### Calculated minimum direct gaps for crystals of three elements

For 6 crystals of three elements, the minimum direct gaps were calculated at the M06 level using VASP. The results are collected in the following table. Before the calculations, each structure was relaxed using r2SCAN. The mean atomic mass follows from the formula alone and is not computed.

```
crystal	minimum direct gap (eV)	mean atomic mass (u)
Ba2AuAs (Heusler)	1.7	136.64
MgHg2Te3 (P3m1)	1.2	134.71
Sr2AuAs (Heusler)	1.6	111.78
MgCd2Te3 (P3m1)	2.3	105.32
ScAuGe (half-Heusler)	2.1	104.85
Ca2AuAs (Heusler)	0.8	88.01
```

- The largest minimum direct gap in the table belongs to MgCd2Te3, with 2.3 eV. The smallest belongs to Ca2AuAs, with 0.8 eV.
- The minimum direct gap and the mean atomic mass show no clear relation in this table.
- Averaged over the 3 crystals that contain arsenic, the minimum direct gap is 1.4 eV, compared with 1.9 eV for the remaining crystals.